Crystals of space group Cm: calculated volume per atom and density

For 14 crystals of space group Cm, the volume per atom and density given below were obtained from PBE calculations performed in SIESTA. The mean atomic mass follows from the formula alone and was not calculated.

```
crystal        mean atomic mass (u)  volume per atom (Å³)  density (g/cm³)
ZnPb4Te3S2                   134.11                32.813            6.787
GaInSbP                       84.32                28.394            4.931
Ga3SbAsP                      72.80                25.003            4.835
Al5Sb2P3                      47.14                24.492            3.196
In3PN2                        67.24                19.629            5.688
Si5Ge4SnC2                    47.81                18.927            4.194
ZrSn2Pb3O9                    72.95                14.824            8.172
Sc2AlGaIn2N6                  41.69                13.921            4.973
TaNbN                         95.95                13.558           11.752
CoNi6PdSi4Ge4                 57.52                13.312            7.175
GaIn2BN4                      45.78                12.490            6.085
ZrTaNb5N7                     59.63                11.099            8.921
TiTa2NbC4                     68.84                11.008           10.384
Ta2NbN3                       82.80                10.983           12.520
```

With 32.813 Å³, ZnPb4Te3S2 shows the largest volume per atom of the crystals listed, whereas Ta2NbN3 shows the smallest volume per atom, 10.983 Å³. In most cases, the volume per atom is smaller where the density is higher. Comparing ZnPb4Te3S2 with Si5Ge4SnC2 gives a counterexample. The density of ZnPb4Te3S2 (6.787 g/cm³) exceeds that of Si5Ge4SnC2 (4.194 g/cm³), while the volume per atom of ZnPb4Te3S2 (32.813 Å³) is larger than that of Si5Ge4SnC2 (18.927 Å³). The greater density of ZnPb4Te3S2 relative to Si5Ge4SnC2, despite its larger volume per atom, follows entirely from its mean atomic mass, 134.11 u compared with 47.81 u. GaInSbP and Sc2AlGaIn2N6 have nearly the same density (4.931 g/cm³ and 4.973 g/cm³), but their volume per atom differs clearly: 28.394 Å³ against 13.921 Å³. Averaged over the 3 crystals that contain antimony, the volume per atom is 25.963 Å³. For the remaining crystals, the mean is 15.688 Å³.